Project table of films with (11-20) faces with ionisation energy and band gap

Below are calculated ionisation energy and band gap for 7 films with (11-20) faces. The method throughout is LDA, and the code is GPAW 26.7.0 with local orbitals. The crystal structures were relaxed beforehand with PBE, not with the method used for these values.

```
crystal         crystal structure   film  ionisation energy (eV)  band gap (eV)
GaAlP2(11-20)                P3m1  9.7 Å                     5.7          1.645
CdHgSeS(11-20)                R3m  6.5 Å                     5.9          1.035
GaInSb2(11-20)               P3m1  6.8 Å                     5.0          0.547
In2SbAs(11-20)               P3m1  4.5 Å                     5.2          1.552
AlGa2P3(11-20)               P3m1  3.9 Å                     5.8          2.007
PbSnS2(11-20)                R-3m  8.4 Å                     4.7          1.025
MgTe(11-20)              wurtzite  9.2 Å                     6.2          2.498
```

Where the band gap is larger, the ionisation energy is usually higher too. For GaAlP2(11-20) and CdHgSeS(11-20) the rule breaks down. The band gap is 1.645 eV for GaAlP2(11-20) and 1.035 eV for CdHgSeS(11-20), while the ionisation energy is 5.7 eV for GaAlP2(11-20) and 5.9 eV for CdHgSeS(11-20), so the ionisation energy of GaAlP2(11-20) is lower. Of all the entries, MgTe(11-20) has the largest band gap, at 2.498 eV, and GaInSb2(11-20) has the smallest, at 0.547 eV.